# Minimum optical phonon frequency, minimum direct gap and electronic permittivity of crystals that contain magnesium

Below are the calculated minimum optical phonon frequency, minimum direct gap and electronic permittivity of 11 crystals that contain magnesium. The calculations used PBEsol as implemented in VASP 6.6.1.

\begin{tabular}{lrrrr}
\hline
crystal & structure & min. optical phonon at Γ (cm⁻¹) & minimum direct gap (eV) & electronic relative permittivity \\
\hline
MgZn2Te3 & Imm2 & 49 & 1.508 & 7.7 \\
BaMgHfTiO6 & F-43m & -245 & 1.519 & 5.6 \\
Mg3Zn2CdSe3S3 & P31m & 61 & 1.733 & 5.6 \\
Mg5CdSe6 & P3m1 & 26 & 1.737 & 5.1 \\
Mg3P2 & P-3m1 & 162 & 1.761 & 9.3 \\
Mg3Te2Se & Imm2 & 49 & 2.101 & 5.4 \\
Mg2CdSeS2 & Cmc2\_1 & 50 & 2.282 & 5.0 \\
Ca2MgTe3 & P-3m1 & 67 & 2.374 & 7.4 \\
MgHfO3 & R3c & 158 & 5.222 & 4.1 \\
MgF2 & P4\_2/mnm & 83 & 6.915 & 2.0 \\
MgF2 & fluorite & 258 & 6.960 & 2.1 \\
\hline
\end{tabular}

- Of all the entries, MgF2 (fluorite) reaches the highest minimum optical phonon frequency and BaMgHfTiO6 the lowest, with 258 cm⁻¹ and −245 cm⁻¹ respectively.
- As a rule, though not without exceptions, the minimum optical phonon frequency is higher for crystals whose minimum direct gap is larger.
- A departure from this pattern is seen for Ca2MgTe3 and Mg3P2. Their minimum direct gaps are 2.374 eV and 1.761 eV, so Ca2MgTe3 has the larger minimum direct gap, but the minimum optical phonon frequencies are 67 cm⁻¹ and 162 cm⁻¹, so the minimum optical phonon frequency of Ca2MgTe3 is lower.
- Here, too, the tendency does not hold. For Mg3Te2Se, the minimum direct gap is larger than for Mg3Zn2CdSe3S3 (2.101 eV and 1.733 eV), whereas the minimum optical phonon frequency is lower (49 cm⁻¹ and 61 cm⁻¹).
- MgZn2Te3 and BaMgHfTiO6 have nearly the same minimum direct gap (1.508 eV and 1.519 eV), yet their minimum optical phonon frequencies differ clearly: 49 cm⁻¹ and −245 cm⁻¹.

When reading the phonon table, a negative frequency should be taken as an imaginary one. Its presence means that the structure is not stable in this form.